Each row gives the calculated change in volume per atom and distance to the site's neighbours for one of 11 point defects in crystals that contain palladium. The calculations used PET-OMat-S, run in UPET 0.3.1.

\begin{tabular}{lrrrr}
\hline
crystal & crystal structure & defect & change in volume (\%) & mean distance to neighbours (Å) \\
\hline
Pd6Si2Ge & P3 & Bi-doped, cell of 27 atoms & 3.68 & 2.8004 \\
PdIr2 & I4/mmm & 11.1\% In, −0.8\% biaxial strain in the (001) plane & 1.21 & 2.7985 \\
PdPtSi2 & Pmc2\_1 & 12.5\% Sn, +2.4\% biaxial strain in the (010) plane & 2.85 & 2.7724 \\
SrPd2As2 & P4/mmm & 12.5\% In & 3.37 & 2.7623 \\
FeNiPdPt & Pmmm & 12.5\% Ge & 0.97 & 2.7252 \\
FePd & R-3m & Cr-doped, cell of 32 atoms & 0.26 & 2.7141 \\
CuPd & CsCl type & Sn-doped, cell of 32 atoms & 1.87 & 2.6591 \\
Ni3Pd & P4/mmm & 12.5\% Ag & 0.49 & 2.6587 \\
Cu3Pd & P4/mmm & 12.5\% Au, −2\% biaxial strain in the (001) plane & 0.41 & 2.6275 \\
PdPt3TeS3 & Pm & 16.7\% Fe & -1.59 & 2.4827 \\
PdSe2 & Pa-3 & 12.5\% Co & -2.81 & 2.4397 \\
\hline
\end{tabular}

- The distance to the site's neighbours and the change in volume per atom broadly increase together across the table.
- Compare PdIr2 with 11.1% In and SrPd2As2 with 12.5% In. The distance to the site's neighbours is larger for PdIr2 with 11.1% In (2.7985 Å) than for SrPd2As2 with 12.5% In (2.7623 Å), while the change in volume per atom is smaller for PdIr2 with 11.1% In (1.21 %) than for SrPd2As2 with 12.5% In (3.37 %).
- Of all entries, Bi-doped Pd6Si2Ge has the largest distance to the site's neighbours, at 2.8004 Å. PdSe2 with 12.5% Co has the smallest, at 2.4397 Å.